### Maximum zone-centre phonon frequency without LO shift and elastic constant C12 of crystals of space group F-43m that contain germanium

The table lists the calculated maximum zone-centre phonon frequency without LO shift and elastic constant C12 of 12 crystals of space group F-43m that contain germanium, obtained with PET-OMat-S in UPET 0.3.1.

| crystal | max. phonon at Γ, no LO shift (cm⁻¹) | C12 (GPa) |
|---|---|---|
| Ge7Sn8C | 406 | 37.48 |
| Mg2AgGe | 233 | 55.74 |
| Mg2CuGe | 266 | 68.82 |
| Mg2AuGe | 242 | 74.50 |
| MnFeAgGe | 202 | 84.65 |
| MnNiGeSn | 155 | 94.39 |
| MnAgPtGe | 176 | 110.94 |
| MnNiAgGe | 194 | 112.54 |
| MnNiPdGe | 211 | 140.78 |
| SiGe5N8 | 814 | 141.74 |
| MnCoRhGe | 245 | 155.10 |
| Fe2CoGe | 255 | 167.02 |

SiGe5N8 has the highest maximum zone-centre phonon frequency without LO shift in the table, at 814 cm⁻¹, and MnNiGeSn the lowest, at 155 cm⁻¹. Elastic constant C12 and maximum zone-centre phonon frequency without LO shift are not clearly related in these crystals. For the 6 crystals that contain manganese, the mean maximum zone-centre phonon frequency without LO shift is 197 cm⁻¹, against 369 cm⁻¹ for the others. Such calculations leave open whether every one of these crystals can be made, and some are known only on paper.